# Overview of band gaps for crystals that contain oxygen

Below are 16 crystals that contain oxygen with their band gaps, as calculated in GPAW 26.7.0 with WC. All geometries were relaxed with PBEsol beforehand. Keep in mind that the mean atomic mass is worked out from the formula alone.

```
crystal    structure  mean atomic mass (u)  band gap (eV)
BPO4             I-4                  17.6            7.8
CdBi2O6         C2/m                  69.6            0.0
KNaTa2O6        Amm2                  52.0            2.2
GeSn3O8          R3m                  46.4            1.4
TiMnO3           R3c                  30.2            0.8
AlBiO3           R3c                  56.8            2.7
Ta2SbAsO8         P1                  57.2            2.4
SiO2            Pnma                  20.0            5.5
Cd3Se3O10       P2_1                  45.9            3.2
LuFePO        P4/nmm                  69.4            0.0
SiO2            Fddd                  20.0            5.7
TiGeSn2O8        R3m                  40.5            2.3
MgTa2O6     P4_2/mnm                  53.6            2.9
SiGeO4        C222_1                  27.5            4.4
Mg4ZrTiO8       C2/m                  26.0            3.0
Fe2O3           R-3c                  31.9            0.0
```

Crystals that contain silicon (3 of them) have a mean band gap of 5.2 eV, compared with 2.2 eV for the others. There is a rough trend that the mean atomic mass is lower where the band gap is larger. AlBiO3 and Fe2O3 do not follow this. The band gap of AlBiO3 is larger (2.7 eV versus 0.0 eV), but its mean atomic mass of 56.8 u is higher than the 31.9 u of Fe2O3.